# Table of gap between filled and empty levels, change in volume per atom and distance to the site's neighbours for lanthanum-doped crystals

The data set covers 8 lanthanum-doped crystals. For each crystal it gives gap between filled and empty levels, change in volume per atom and distance to the site's neighbours, calculated with r2SCAN using the unnamed plane-wave code.

```json
[
  {"crystal": "YS2", "crystal structure": "C2/m", "defect": "La-doped, cell of 24 atoms", "gap between filled and empty levels (eV)": 2.205, "change in volume (%)": 2.0, "mean distance to neighbours (Å)": 2.9130},
  {"crystal": "Sc2O3", "crystal structure": "C2/m", "defect": "La-doped, cell of 30 atoms", "gap between filled and empty levels (eV)": 4.126, "change in volume (%)": 4.4, "mean distance to neighbours (Å)": 2.3826},
  {"crystal": "YN", "crystal structure": "rock salt", "defect": "La-doped, cell of 54 atoms", "gap between filled and empty levels (eV)": 0.585, "change in volume (%)": 1.0, "mean distance to neighbours (Å)": 2.5322},
  {"crystal": "Y2O3", "crystal structure": "P-3m1", "defect": "La-doped, cell of 45 atoms", "gap between filled and empty levels (eV)": 4.641, "change in volume (%)": 1.2, "mean distance to neighbours (Å)": 2.4756},
  {"crystal": "BaCuSi2P3", "crystal structure": "P2_1/m", "defect": "La-doped, cell of 42 atoms", "gap between filled and empty levels (eV)": 0.000, "change in volume (%)": -2.9, "mean distance to neighbours (Å)": 3.3014},
  {"crystal": "BaBiO3", "crystal structure": "C2/m", "defect": "La-doped, cell of 30 atoms", "gap between filled and empty levels (eV)": 0.000, "change in volume (%)": 0.3, "mean distance to neighbours (Å)": 2.4600},
  {"crystal": "Ce2ZrS6", "crystal structure": "P-3m1", "defect": "La-doped, cell of 36 atoms", "gap between filled and empty levels (eV)": 0.000, "change in volume (%)": 0.8, "mean distance to neighbours (Å)": 2.9478},
  {"crystal": "ThPtSn", "crystal structure": "half-Heusler", "defect": "La-doped, cell of 24 atoms", "gap between filled and empty levels (eV)": 0.000, "change in volume (%)": 0.2, "mean distance to neighbours (Å)": 3.0298}
]
```

- The changes in volume per atom mostly follow the gaps between filled and empty levels. A crystal with a larger gap between filled and empty levels usually has a larger change in volume per atom.
- Compare La-doped Y2O3 with La-doped YS2. The gap between filled and empty levels of La-doped Y2O3, 4.641 eV, is larger than the 2.205 eV of La-doped YS2. The change in volume per atom of La-doped Y2O3, 1.2 %, is smaller than the 2.0 % of La-doped YS2. This goes against the tendency.
- The 3 crystals that contain oxygen have a mean gap between filled and empty levels of 2.922 eV. The others have a mean of 0.558 eV.